# Volume per atom and density, crystals of space group R-3m that contain phosphorus

Calculated volume per atom and density of 6 crystals of space group R-3m that contain phosphorus. Method SevenNet-0, program SevenNet. The mean atomic mass is not a calculated result. It follows from the formula.

| crystal | volume per atom (Å³) | mean atomic mass (u) | density (g/cm³) |
|---|---|---|---|
| AlP | 21.661 | 28.98 | 2.2 |
| BP | 11.786 | 20.89 | 2.9 |
| Na6BiP | 25.334 | 47.24 | 3.1 |
| GaP | 21.073 | 50.35 | 4.0 |
| InP | 26.825 | 72.90 | 4.5 |
| Mg2Ni3P | 12.917 | 42.61 | 5.5 |

- Volume per atom ranges from 11.786 Å³ for BP to 26.825 Å³ for InP.
- Where volume per atom is larger, mean atomic mass is mostly higher as well.
- AlP and GaP go against this. AlP has the larger volume per atom (21.661 Å³ against 21.073 Å³) but a lower mean atomic mass (28.98 u against 50.35 u).